For 9 crystals that contain caesium I computed the density and mean nearest-neighbour distance with PET-MAD-S 1.6+D3(BJ). The calculations were carried out in UPET 0.3.1, and the table summarizes the results. The mean atomic mass follows from the formula and does not depend on the calculations.

| crystal | structure | mean atomic mass (u) | density (g/cm³) | mean nearest-neighbour distance (Å) |
|---|---|---|---|---|
| CsK3F4 | Pm-3m | 40.8 | 3.22 | 2.76 |
| CsCl | rock salt | 84.2 | 3.35 | 3.47 |
| CsRbSnCl6 | F-43m | 61.1 | 3.46 | 2.71 |
| Cs2PdF6 | Fm-3m | 54.0 | 4.54 | 2.20 |
| CsMgF3 | cubic perovskite | 42.8 | 4.89 | 2.26 |
| Cs2TaNbS6 | Fm-3m | 73.2 | 5.19 | 2.64 |
| Cs2AlAgF6 | Fm-3m | 51.5 | 5.29 | 2.14 |
| Cs2HgO2 | I4/mmm | 99.7 | 5.94 | 2.34 |
| CsNbWO6 | Imma | 56.2 | 6.03 | 2.06 |

The mean nearest-neighbour distance ranges from 2.06 Å for CsNbWO6 to 3.47 Å for CsCl. The density and the mean nearest-neighbour distance broadly run against each other in this table. A higher density usually comes with a smaller mean nearest-neighbour distance. The trend breaks down for Cs2TaNbS6 relative to Cs2PdF6. Its density is higher, at 5.19 g/cm³ against 4.54 g/cm³, but its mean nearest-neighbour distance is larger, at 2.64 Å against 2.20 Å.